Films with (001) faces and their calculated surface energy and mean nearest-neighbour distance

The table below gives the surface energy and mean nearest-neighbour distance of 6 films with (001) faces, as calculated with PW91 in VASP.

```
crystal     crystal structure    film  surface energy (J/m²)  mean nearest-neighbour distance (Å)
W2Mo(001)                Fmmm   6.7 Å                  3.206                               2.6919
AlNi(001)               P2_13   9.3 Å                  1.725                               2.4087
NbSi2(001)             I4/mmm  12.2 Å                  1.601                               2.5887
NaF(001)            rock salt  11.7 Å                  0.270                               2.3428
MgO(001)            rock salt  10.5 Å                  0.905                               2.1140
PbSe(001)           rock salt  12.2 Å                  0.172                               2.9014
```

The values of mean nearest-neighbour distance lie between 2.1140 Å, found for MgO(001), and 2.9014 Å, found for PbSe(001). No clear relation between the surface energy and the mean nearest-neighbour distance can be discerned in this table.